**Crystals that contain tin: Young's modulus and elastic constant C44**

In the following table, 10 crystals that contain tin are compared by their Young's modulus and elastic constant C44. These values come from calculations with PET-OMAD-S in UPET.

```
crystal     structure  Young's modulus (GPa)  C44 (GPa)
Ge5Sn2Pb3         R3m                  44.43         14
CdSnN2            R3m                 104.10         33
MgCuPdSn        F-43m                  74.72         61
SnPb2C           P3m1                  23.27          2
Sc2SnTe4        I-4m2                  68.72         17
Si7Sn            P3m1                 102.96         32
Ba2TiSnO6       Fm-3m                 245.16        104
GeSn2Te2Se      P-3m1                  62.28         44
ZnSnSb2         I-42d                  53.03         27
Sn2SeS         P4/mmm                  57.34          9
```

As a rough trend, the Young's modulus is higher for crystals whose elastic constant C44 is higher. MgCuPdSn and CdSnN2 go against this tendency. MgCuPdSn has the higher elastic constant C44 of the two (61 GPa against 33 GPa), but its Young's modulus (74.72 GPa) is lower than that of CdSnN2 (104.10 GPa). Among these crystals, the elastic constant C44 is highest for Ba2TiSnO6 (104 GPa) and lowest for SnPb2C (2 GPa).